### Table of density of states near the Fermi level, formation energy, volume per atom and Fermi velocity for crystals that contain rhodium

None of the values in this table are measured. The density of states near the Fermi level, formation energy, volume per atom and Fermi velocity of these 9 crystals that contain rhodium come from WC calculations carried out in SIESTA.

| crystal | DOS within 0.2 eV of the Fermi level (states/eV per atom) | formation energy (eV/atom) | volume per atom (Å³) | mean Fermi velocity (×10⁵ m/s) |
|---|---|---|---|---|
| Cd2Rh (P4/mmm) | 0.34 | −0.10 | 20.5 | 7.670 |
| Al3Rh (P4/mmm) | 0.39 | −0.49 | 15.1 | 7.268 |
| ZrRh (CsCl type) | 0.93 | −0.78 | 17.4 | 5.574 |
| TaAlRhRu (P4mm) | 0.60 | −0.68 | 14.5 | 4.314 |
| TaCuRhRu (P4mm) | 0.44 | −0.28 | 14.1 | 3.919 |
| TiTaRhRu (P4mm) | 0.81 | −0.57 | 15.0 | 3.716 |
| TiRh (CsCl type) | 1.38 | −0.75 | 14.7 | 3.547 |
| NiRhRu2 (Pmmm) | 1.38 | 0.12 | 12.9 | 3.218 |
| FeRh (CsCl type) | 0.97 | −0.03 | 13.2 | 3.098 |

You will see that Fermi velocity and volume per atom tend to rise together: where the Fermi velocity is higher, the volume per atom is mostly larger as well. The tendency does not hold everywhere. Take TaAlRhRu and TiTaRhRu: TaAlRhRu has the higher Fermi velocity, 4.314 ×10⁵ m/s against 3.716 ×10⁵ m/s, but its volume per atom of 14.5 Å³ is smaller than the 15.0 Å³ of TiTaRhRu. TaCuRhRu and TiRh likewise do not follow the tendency. With 3.919 ×10⁵ m/s, TaCuRhRu has the higher Fermi velocity (compared with 3.547 ×10⁵ m/s for TiRh), but the volume per atom of TaCuRhRu is smaller, 14.1 Å³ as opposed to 14.7 Å³. If we sort the table by volume per atom, Cd2Rh comes out on top with 20.5 Å³ and NiRhRu2 at the bottom with 12.9 Å³. Averaged over the 4 crystals that contain ruthenium, the volume per atom is 14.1 Å³, compared with 16.2 Å³ for the remaining ones.

These results do not tell us whether each crystal can be made. Some of them exist only as calculations.